Each of the 11 films that contain aluminium below appears with its density of states near the Fermi level, surface energy and work function. The values come from calculations with PBEsol in VASP 6.6.1.

```
crystal         crystal structure    film  DOS within 0.2 eV of the Fermi level (states/eV per atom)  surface energy (J/m²)  work function (eV)
Zr2AlN3(001)               I4/mmm  20.0 Å                                                       0.30                   1.79               2.418
AlNi(100)                    C2/m  16.0 Å                                                       0.57                   2.13               4.526
YAl2Ge2(11-20)              P-3m1   4.2 Å                                                       0.47                   1.06               3.954
TiAl4Mo(001)                 C2/m  12.1 Å                                                       0.47                   1.85               4.272
Li2AlAg(110)                F-43m   4.4 Å                                                       0.32                   0.88               3.389
TiAl4W(010)                  Amm2   3.8 Å                                                       0.85                   1.97               4.361
Ti2TaAl3(110)                Pmmm   4.6 Å                                                       1.40                   1.99               4.582
Al3CoPtIr(110)               P4mm   4.1 Å                                                       1.05                   2.22               4.872
Al6In(100)                   C2/m   9.4 Å                                                       0.51                   0.92               4.120
Al3Ir(010)                   C2/m   5.8 Å                                                       0.45                   1.66               4.340
Al12Mo(001)                  Im-3   3.8 Å                                                       0.69                   1.39               4.218
```

As a rule, the crystals with the higher surface energy also show the larger work function. Compare Zr2AlN3(001) with Al6In(100): the surface energy of Zr2AlN3(001), 1.79 J/m², exceeds that of Al6In(100), 0.92 J/m², yet the work function of Zr2AlN3(001), 2.418 eV, is smaller than the 4.120 eV of Al6In(100). Of all entries, Al3CoPtIr(110) shows the largest work function (4.872 eV), while Zr2AlN3(001) shows the smallest (2.418 eV).